# Computed elastic constant C13, elastic constant C33 and mean nearest-neighbour distance for crystals that contain boron

Computed with SevenNet-0 (SevenNet 0.13.0): elastic constant C13, elastic constant C33 and mean nearest-neighbour distance for 10 crystals that contain boron.

```
crystal              C13 (GPa)  C33 (GPa)  mean nearest-neighbour distance (Å)
BaAlBO3F2 (P-62c)           33      85.88                                1.745
Ba3CaMg2B3O9F3 (R3)         47     126.57                                1.777
Al2GaBAs4 (P3m1)            42     149.27                                2.342
Nb2B (CdI2 type)           109     155.84                                2.270
GaBP2 (P-4m2)               88     159.14                                2.100
ZrHfCu6B (P4mm)            121     194.63                                2.371
GaB4AsP4 (R3m)              86     219.39                                2.006
InBN2 (P-4m2)              124     303.74                                1.801
CrB2 (P6/mmm)              206     349.13                                1.901
B8AsP3N4 (R3m)              87     453.30                                1.678
```

At 2.371 Å, the mean nearest-neighbour distance of ZrHfCu6B is the largest here. The mean nearest-neighbour distance of B8AsP3N4, 1.678 Å, is the smallest. There is no clear relation between the elastic constant C13 and the mean nearest-neighbour distance in this table. With almost equal elastic constant C13 (88 GPa and 87 GPa), GaBP2 and B8AsP3N4 still differ clearly in mean nearest-neighbour distance (2.100 Å and 1.678 Å).